I calculated the band gaps of 8 crystals of space group P2_1/c with PBE, using VASP 6.6.1, and the table lists the results. Before these calculations I relaxed the crystal structures with a different method, PBEsol. I did not calculate the mean atomic mass: it follows from the formula alone.

```
crystal  mean atomic mass (u)  band gap (eV)
WO2                     71.95          0.000
CoCuTe4                105.48          0.000
PdSeS                   72.48          0.000
ZrSe2                   83.06          0.205
ZrS2                    51.78          0.568
RbBSe3                  66.64          1.537
WO3                     57.96          1.685
ZrO2                    41.07          3.657
```

In the series ZrO2 3.657 eV, ZrS2 0.568 eV, ZrSe2 0.205 eV a single element is replaced by the next one down its group each time, and each replacement lowers the band gap. Where one crystal has a higher mean atomic mass than another, its band gap is usually smaller.

ZrSe2 has a higher mean atomic mass than WO2 (83.06 u against 71.95 u), yet its band gap is larger: 0.205 eV against 0.000 eV. I compared the 3 crystals that contain oxygen with the remainder. Their mean band gap is 1.781 eV, that of the others 0.462 eV.